The elastic constant C11, volume per atom, elastic constant C13 and formation energy of crystals that contain indium

The following table gathers the elastic constant C11, volume per atom, elastic constant C13 and formation energy of 10 crystals that contain indium. All values come from calculations with PET-OMat-S, carried out in UPET 0.3.1.

| crystal | structure | C11 (GPa) | volume per atom (Å³) | C13 (GPa) | formation energy (eV/atom) |
|---|---|---|---|---|---|
| Sc5Al2InN8 | I-4m2 | 238.10 | 13.74 | 120.25 | -1.3356 |
| AlGa3InP5 | R3m | 135.94 | 21.93 | 35.70 | -0.4042 |
| BaSrIn4Bi4 | P-3m1 | 54.08 | 38.63 | 17.51 | -0.3432 |
| AlIn2P3 | P3m1 | 118.18 | 24.45 | 34.52 | -0.3385 |
| Al5In3Au4 | P-42m | 107.77 | 20.67 | 66.95 | -0.3363 |
| AlGa4InAs6 | P3m1 | 104.68 | 24.72 | 26.22 | -0.3206 |
| InFePd6 | P4/mmm | 185.74 | 15.55 | 128.13 | -0.2742 |
| In3SbAsP | P3m1 | 76.91 | 30.78 | 26.36 | -0.1542 |
| Al2InSb3 | P3m1 | 78.02 | 32.23 | 24.89 | -0.1184 |
| In2CoNiBi2 | R3m | 108.00 | 22.08 | 57.26 | 0.0575 |

On the whole, crystals with a larger volume per atom tend to have a lower elastic constant C11, although the trend is not without exceptions. The tendency does not hold for AlIn2P3 and Al5In3Au4. With a larger volume per atom (24.45 Å³ against 20.67 Å³), AlIn2P3 still has a higher elastic constant C11 (118.18 GPa against 107.77 GPa).